## Point defects in crystals that contain lithium and their maximum shift of a host atom, defect formation energy and outward shift of the neighbours

Below are 13 point defects in crystals that contain lithium. Their maximum shift of a host atom, defect formation energy and outward shift of the neighbours were calculated with PET-OMat-S. The program was UPET.

```json
[
  {"crystal": "Li3Au", "crystal structure": "Fm-3m", "defect": "Au-on-Li antisite (next to 8 Li), cell of 32 atoms", "max. shift of a host atom (Å)": 0.068, "defect formation energy (eV)": -1.3, "mean outward shift of neighbours (Å)": -0.1},
  {"crystal": "Li2Ga", "crystal structure": "Cmcm", "defect": "Ga-on-Li antisite (8-fold site), cell of 36 atoms", "max. shift of a host atom (Å)": 0.088, "defect formation energy (eV)": -0.3, "mean outward shift of neighbours (Å)": 0.0},
  {"crystal": "Li2BrCl", "crystal structure": "R-3m", "defect": "Br-on-Cl antisite, cell of 28 atoms", "max. shift of a host atom (Å)": 0.080, "defect formation energy (eV)": 0.6, "mean outward shift of neighbours (Å)": 0.1},
  {"crystal": "LiIn2Ru", "crystal structure": "Heusler", "defect": "Li vacancy, cell of 31 atoms", "max. shift of a host atom (Å)": 0.117, "defect formation energy (eV)": 0.7, "mean outward shift of neighbours (Å)": -0.1},
  {"crystal": "LiSc2Co", "crystal structure": "Heusler", "defect": "Sc-on-Li antisite, cell of 32 atoms", "max. shift of a host atom (Å)": 0.103, "defect formation energy (eV)": 0.9, "mean outward shift of neighbours (Å)": 0.1},
  {"crystal": "Li2AlGaTe4", "crystal structure": "I-4", "defect": "Li-on-Ga antisite, cell of 32 atoms", "max. shift of a host atom (Å)": 0.096, "defect formation energy (eV)": 1.1, "mean outward shift of neighbours (Å)": 0.1},
  {"crystal": "LiMnAs", "crystal structure": "P4/nmm", "defect": "As-on-Mn antisite, cell of 24 atoms", "max. shift of a host atom (Å)": 0.289, "defect formation energy (eV)": 1.2, "mean outward shift of neighbours (Å)": 0.3},
  {"crystal": "Na2Li4HgPb", "crystal structure": "P4/mmm", "defect": "Hg vacancy, cell of 31 atoms", "max. shift of a host atom (Å)": 0.126, "defect formation energy (eV)": 1.4, "mean outward shift of neighbours (Å)": 0.1},
  {"crystal": "Li2Mg3As2S", "crystal structure": "P4/mmm", "defect": "As vacancy, cell of 31 atoms", "max. shift of a host atom (Å)": 0.458, "defect formation energy (eV)": 1.8, "mean outward shift of neighbours (Å)": 0.2},
  {"crystal": "Li2TaNbO6", "crystal structure": "R3", "defect": "Nb-on-Li antisite (site 1 of 2), cell of 40 atoms", "max. shift of a host atom (Å)": 0.228, "defect formation energy (eV)": 2.5, "mean outward shift of neighbours (Å)": 0.0},
  {"crystal": "Li3Sb", "crystal structure": "Fm-3m", "defect": "Sb vacancy, cell of 31 atoms", "max. shift of a host atom (Å)": 0.163, "defect formation energy (eV)": 3.2, "mean outward shift of neighbours (Å)": -0.1},
  {"crystal": "Li4SiGeS6", "crystal structure": "Cm", "defect": "Li vacancy (site 1 of 2), cell of 35 atoms", "max. shift of a host atom (Å)": 0.117, "defect formation energy (eV)": 3.3, "mean outward shift of neighbours (Å)": -0.1},
  {"crystal": "LiTaO3", "crystal structure": "R3c", "defect": "Ta-on-Li antisite, cell of 40 atoms", "max. shift of a host atom (Å)": 0.136, "defect formation energy (eV)": 3.7, "mean outward shift of neighbours (Å)": 0.0}
]
```

The highest defect formation energy in the table belongs to the Ta-on-Li antisite in LiTaO3, at 3.7 eV. The lowest belongs to the Au-on-Li antisite in Li3Au, at -1.3 eV. As a rule, a higher defect formation energy goes with a larger maximum shift of a host atom in this table. The tendency does not hold for the Li vacancy in Li4SiGeS6 and the As-on-Mn antisite in LiMnAs. The defect formation energy of the Li vacancy in Li4SiGeS6 is 3.3 eV, that of the As-on-Mn antisite in LiMnAs is 1.2 eV. The maximum shift of a host atom of the Li vacancy in Li4SiGeS6 is 0.117 Å, that of the As-on-Mn antisite in LiMnAs is 0.289 Å, so it is smaller for the Li vacancy in Li4SiGeS6. The defect energies assume neutral defects. They also assume that atoms go to or come from the pure elements.